## Films that contain bismuth compared by surface energy, mean nearest-neighbour distance and density of states near the Fermi level

For 14 films that contain bismuth, the surface energy, mean nearest-neighbour distance and density of states near the Fermi level were calculated with PBE using VASP, and the results are collected below.

| crystal | crystal structure | film | surface energy (J/m²) | mean nearest-neighbour distance (Å) | DOS within 0.2 eV of the Fermi level (states/eV per atom) |
|---|---|---|---|---|---|
| Ni3Bi4(001) | C2/m | 16.6 Å | 0.41 | 2.68 | 0.56 |
| CuAuSnBi(11-20) | P3m1 | 6.7 Å | 0.56 | 2.71 | 0.53 |
| PdBi(11-20) | NiAs type | 4.3 Å | 0.50 | 2.71 | 0.62 |
| PtBi2(100) | I4/mmm | 8.5 Å | 0.53 | 2.88 | 0.56 |
| AlNiPdBi(100) | Pmn2_1 | 4.2 Å | 0.97 | 2.47 | 0.53 |
| Pd2BiSb(11-20) | P-6m2 | 8.4 Å | 0.66 | 2.72 | 0.49 |
| Mn2BiSb(11-20) | P-6m2 | 4.2 Å | 0.61 | 2.68 | 0.69 |
| NiPdBiSb(11-20) | P3m1 | 8.3 Å | 0.71 | 2.60 | 0.63 |
| InBi(100) | P4/nmm | 7.5 Å | 0.37 | 3.25 | 0.57 |
| MgNiBi(110) | half-Heusler | 8.9 Å | 0.81 | 2.63 | 0.69 |
| PdBiSb(010) | P-1 | 10.9 Å | 0.35 | 2.77 | 0.47 |
| AuBi2(111) | fluorite | 4.1 Å | 0.34 | 3.01 | 0.62 |
| PdBi2(100) | I4/mmm | 6.7 Å | 0.54 | 2.83 | 0.55 |
| LaBi3(111) | Cu3Au type | 5.8 Å | 0.44 | 3.40 | 0.90 |

As a rule, the mean nearest-neighbour distance goes down as the surface energy goes up, though not in every case. PdBi2(100) and Ni3Bi4(001) go against this: PdBi2(100) has a surface energy of 0.54 J/m² and Ni3Bi4(001) one of 0.41 J/m², but the mean nearest-neighbour distance is 2.83 Å for PdBi2(100) and 2.68 Å for Ni3Bi4(001), so that of PdBi2(100) is larger.

On average, the surface energy comes to 0.72 J/m² for the 4 crystals that contain nickel and to 0.49 J/m² for the remaining ones. AlNiPdBi(100) has the highest surface energy in the table, at 0.97 J/m², and AuBi2(111) the lowest, at 0.34 J/m².